This table covers 17 crystals of four elements. Their formation energy and elastic constant C12 were calculated in UPET at the PET-OMat-S level.

| crystal | structure | formation energy (eV/atom) | C12 (GPa) |
|---|---|---|---|
| CsBa2PCl2 | P-6m2 | -1.7761 | 19 |
| ZrHf2CN2 | P3m1 | -1.5767 | 127 |
| HfTi3Nb2N6 | P4/mmm | -1.4876 | 233 |
| Mg3ZnSe3S | R3m | -1.1397 | 38 |
| Zr2Nb2WC5 | R-3m | -0.5388 | 150 |
| HfVSiC | R3m | -0.5232 | 105 |
| Zr3Al2W3C4 | P3m1 | -0.4525 | 102 |
| Nb2VMoSi8 | P4/mmm | -0.4292 | 147 |
| TiWSiC | R3m | -0.3570 | 123 |
| AlCoAgPt | F-43m | -0.1945 | 153 |
| Nb2CoCuSn2 | P3m1 | -0.0522 | 119 |
| AlCo4Ni2Pt | R-3m | -0.0458 | 157 |
| MnFe4Co2Pt | P4/mmm | -0.0048 | 173 |
| TiNb2CoCu6 | P4mm | 0.0237 | 157 |
| MgZnGa2Ge2 | P3m1 | 0.0267 | 75 |
| FeRhBiAs | P3m1 | 0.0271 | 44 |
| MnInFeCo | F-43m | 0.1629 | 82 |

The highest formation energy in the table belongs to MnInFeCo (0.1629 eV/atom), the lowest to CsBa2PCl2 (-1.7761 eV/atom). Comparing elastic constant C12 with formation energy across the table reveals no clear pattern. For the 3 crystals that contain hafnium, the mean formation energy is -1.1958 eV/atom, compared with -0.3393 eV/atom for all other entries.